Electron affinity, band gap and surface energy across films that contain selenium

The table lists the electron affinity, band gap and surface energy of 8 films that contain selenium, calculated with PBE in VASP.

```
crystal,crystal structure,film,electron affinity (eV),band gap (eV),surface energy (J/m²)
GePbSe2(110),P4/mmm,14.9 Å,3.884,0.5,0.1
Cs2Se3(100),Cmc2_1,12.2 Å,3.503,0.9,0.2
SnSe(001),rock salt,9.1 Å,3.852,0.4,0.2
CdSe(10-10),wurtzite,15.2 Å,4.698,1.0,0.2
Mg5Te3Se2(100),C2/m,4.6 Å,3.962,1.4,0.3
CaSeO3(110),Pnma,5.2 Å,1.808,4.5,0.3
ZnSe(110),zinc blende,8.1 Å,3.893,1.8,0.3
Pb5Se3S2(110),C2/m,16.4 Å,3.744,0.9,0.3
```

The largest electron affinity in the table belongs to CdSe(10-10) (4.698 eV), the smallest to CaSeO3(110) (1.808 eV). Comparing electron affinity with surface energy across the table reveals no clear pattern.